# Table of density of states near the Fermi level, mean nearest-neighbour distance, density and formation energy for crystals of space group R-3m

We calculate the density of states near the Fermi level, mean nearest-neighbour distance, density and formation energy of 15 crystals of space group R-3m with PBE, using VASP, and collect the results below.

```
crystal	DOS within 0.2 eV of the Fermi level (states/eV per atom)	mean nearest-neighbour distance (Å)	density (g/cm³)	formation energy (eV/atom)
FeRu	1.2	2.6053	10.223	0.1697
HfNb	1.5	3.0562	11.046	0.2150
HfWC2	0.3	2.2288	14.136	-0.5045
AlPt	0.3	2.6435	12.184	-0.7895
Li2ScVRh4	0.6	2.5347	7.802	-0.4910
CoCu3	0.6	2.5325	8.851	0.0767
Al5Ni2	0.4	2.5215	4.192	-0.2684
Li2Al4NiPt	0.2	2.5512	5.799	-0.6473
Fe4Ni3	0.9	2.5053	8.284	0.0282
Zn2AsBr	0.2	2.6811	5.579	-0.2517
ScMnIn2Ni4	0.6	2.6166	7.957	-0.2642
TiNb2C	1.0	2.3902	6.718	-0.3351
TaV3N4	0.8	2.0896	8.697	-0.9427
ZrHf2Nb2N5	0.4	2.2418	10.253	-1.4595
Co2PtRuSi4	0.5	2.4565	8.714	-0.3462
```

At 14.136 g/cm³, the density of HfWC2 is the highest in the set. Al5Ni2 has the lowest, 4.192 g/cm³. These results do not tie the density of states near the Fermi level to the density in any consistent way. Splitting the table, the 3 crystals that contain hafnium give a mean density of 11.812 g/cm³, the remaining ones 7.917 g/cm³. Volumes from PBE usually come out slightly larger than measured, which makes the densities slightly too low.